## Crystals of space group P3m1 that contain nitrogen and their effective electron mass and band gap

The effective electron mass and band gap of 13 crystals of space group P3m1 that contain nitrogen were calculated with mBJ in VASP 6.6.1, and the results are collected in the following table. All values refer to crystal structures that had been relaxed with PBE in an earlier step.

| crystal | electron mass (mₑ) | band gap (eV) |
|---|---|---|
| Al7GaN8 | 0.371 | 4.378 |
| AlGaBN3 | 0.334 | 4.082 |
| YAlN2 | 0.320 | 2.912 |
| ScInN2 | 0.287 | 2.369 |
| AlBPN | 0.308 | 2.257 |
| YScN2 | 0.822 | 2.217 |
| AlGa4InN6 | 0.256 | 1.954 |
| GaInBN3 | 0.249 | 1.559 |
| ZnSiN2 | 0.290 | 1.204 |
| AlBAsN | 0.283 | 1.127 |
| ZnIn6SiN8 | 0.129 | 0.686 |
| AlGa2P2N | 0.222 | 0.681 |
| MgSnN2 | 0.159 | 0.600 |

With 0.822 mₑ, YScN2 has the largest effective electron mass of all entries, whereas the effective electron mass of ZnIn6SiN8, 0.129 mₑ, is the smallest. A larger effective electron mass is, for most entries, accompanied by a larger band gap. The trend does not hold for YScN2 and YAlN2. Although the effective electron mass of YScN2, 0.822 mₑ, is larger than that of YAlN2, 0.320 mₑ, the band gap of YScN2 (2.217 eV) is smaller than that of YAlN2 (2.912 eV).